## Calculated minimum direct gaps of crystals of space group P4/mmm

This page gathers minimum direct gaps for 7 crystals of space group P4/mmm. None of these numbers are measured. They come from revPBE calculations run in ABINIT. We did not relax the structures with the same method. They had already been relaxed with PBEsol. The mean atomic mass column is not computed by the method. It is fixed by the formula of each crystal.

| crystal | minimum direct gap (eV) | mean atomic mass (u) |
|---|---|---|
| Sr2HfPbO6 | 1.30 | 65.69 |
| CsPbBrCl2 | 1.77 | 98.18 |
| K2TaNbO6 | 2.04 | 44.80 |
| Ba2HfTiO6 | 2.53 | 59.70 |
| Ca2ZrTiO6 | 2.62 | 31.52 |
| MgZnO2 | 2.97 | 30.42 |
| Sr2ZrHfO6 | 3.83 | 54.09 |

- Among these crystals, Sr2ZrHfO6 has the largest minimum direct gap (3.83 eV) and Sr2HfPbO6 the smallest (1.30 eV).
- If you compare pairs of crystals, the one with the higher mean atomic mass mostly has the smaller minimum direct gap.
- An example that breaks the pattern: Sr2ZrHfO6 (mean atomic mass 54.09 u, minimum direct gap 3.83 eV) and Ca2ZrTiO6 (mean atomic mass 31.52 u, minimum direct gap 2.62 eV). Although the mean atomic mass of Sr2ZrHfO6 is higher, its minimum direct gap is larger.